The following table holds calculated change in volume per atom, maximum gap near the Fermi level and maximum atomic spin moment for 8 point defects in crystals that contain aluminium. We run all calculations with r2SCAN in VASP.

```
crystal     crystal structure                      defect  change in volume (%)  max. gap near the Fermi level (eV)  max. spin moment of an atom (μB)
LuAlO3                    R3c                      25% Cd                  12.4                               4.467                               0.1
Al3GaO6                    R3                    8.33% Sn                   3.5                               3.646                               0.3
AlN                  wurtzite  Na-doped, cell of 48 atoms                   1.9                               3.800                               0.4
YAlO3                     R32  Zr-doped, cell of 40 atoms                  -0.8                               3.613                               0.5
HfTiAl4O10               Amm2                        5% N                   0.4                               2.405                               0.5
ScAl2GaO6                Imm2   N-doped, cell of 40 atoms                   0.9                               2.269                               0.6
Al2O3                    R-3c  Ti-doped, cell of 40 atoms                   1.8                               4.375                               0.9
AlBO3                    R-3c  Mn-doped, cell of 40 atoms                   1.7                               2.034                               3.8
```

Of all crystals in the table, LuAlO3 with 25% Cd has the largest change in volume per atom (12.4 %) and Zr-doped YAlO3 the smallest (-0.8 %). Most crystals that have a larger maximum gap near the Fermi level also show a larger change in volume per atom. Compare Zr-doped YAlO3 with Mn-doped AlBO3: Zr-doped YAlO3 has the larger maximum gap near the Fermi level, 3.613 eV against 2.034 eV, while its change in volume per atom of -0.8 % is smaller than the 1.7 % of Mn-doped AlBO3.